Using r2SCAN+rVV10 as implemented in VASP, we obtain the density of states near the Fermi level and maximum atomic spin moment of 9 crystals of space group P-6m2, shown in the table. A relaxation with rev-vdW-DF2 provides the crystal structures used here.

| crystal | DOS within 0.2 eV of the Fermi level (states/eV per atom) | max. spin moment of an atom (μB) |
|---|---|---|
| Fe2SeSO | 0.9 | 3.93 |
| VPtTe2Se2 | 0.6 | 1.40 |
| VCoTe4 | 0.5 | 1.37 |
| VMoTe2Se2 | 0.1 | 1.11 |
| VReTe2Se2 | 0.4 | 1.05 |
| VMoS4 | 0.1 | 1.00 |
| ReWSe4 | 0.4 | 0.93 |
| VReSe4 | 0.6 | 0.91 |
| TiMoTe2S2 | 0.7 | 0.16 |

Crystals that contain vanadium, 6 in number, reach a mean density of states near the Fermi level of 0.4 states/eV per atom, while the others reach 0.7 states/eV per atom. The maximum atomic spin moment and the density of states near the Fermi level show no clear relation in this table.